# Mean nearest-neighbour distance and density computed for a set of crystals of space group P4/mmm

Below are calculated mean nearest-neighbour distance and density for 6 crystals of space group P4/mmm. The method throughout is PBEsol, and the code is VASP. We list the mean atomic mass for reference only, since it comes from the formula and not from the calculations.

```
crystal	mean nearest-neighbour distance (Å)	density (g/cm³)	mean atomic mass (u)
Al5CoW2	2.642	8.169	70
BaSr2Sn4PbO12	2.205	7.230	59
LaLuS2	2.792	7.190	94
BaCdF4	2.436	5.648	54
Al7Pb	2.866	4.474	50
KSnI2Br	3.201	3.817	98
```

The density and the mean nearest-neighbour distance mostly move in opposite directions here, with a few crystals out of step. An exception to watch for is Al5CoW2. Its density of 8.169 g/cm³ is above the 7.230 g/cm³ of BaSr2Sn4PbO12, and still its mean nearest-neighbour distance (2.642 Å) is larger than that of BaSr2Sn4PbO12 (2.205 Å). For BaSr2Sn4PbO12 the density is 7.230 g/cm³ and the mean nearest-neighbour distance is 2.205 Å. For LaLuS2 the density is almost the same, 7.190 g/cm³, but the mean nearest-neighbour distance is 2.792 Å.